Collected here are 7 crystals that contain thallium together with their band gap, effective hole mass and effective electron mass, as calculated in VASP with r2SCAN. All structures had been relaxed with PBEsol before the properties were calculated with a different method. The mean atomic mass in the table is not a result of the calculations but follows directly from the formula.

| crystal | band gap (eV) | hole mass (mₑ) | mean atomic mass (u) | electron mass (mₑ) |
|---|---|---|---|---|
| LiInTl2Cl6 (P4/mmm) | 2.129 | 1.17 | 74.3 | 0.600 |
| KMnTlF4 (I4mm) | 1.706 | 1.24 | 53.5 | 0.670 |
| In2TlP3 (P3m1) | 0.314 | 0.07 | 87.8 | 0.027 |
| TlBiTeSe (R3m) | 0.430 | 0.12 | 155.0 | 0.124 |
| Ga2Tl2SeS3 (Pma2) | 0.854 | 0.58 | 90.4 | 0.346 |
| LiTl2BiCl6 (P4/mmm) | 1.908 | 0.21 | 83.7 | 0.208 |
| Tl2HgSiTe4 (I-42m) | 0.456 | 0.42 | 143.5 | 0.161 |

Of the crystals in the table, LiInTl2Cl6 has the largest band gap, at 2.129 eV, while In2TlP3 has the smallest, at 0.314 eV. Crystals with a larger effective electron mass tend to have a larger band gap as well. One exception is KMnTlF4, which has a larger effective electron mass than LiInTl2Cl6 (0.670 mₑ against 0.600 mₑ) but a smaller band gap (1.706 eV against 2.129 eV).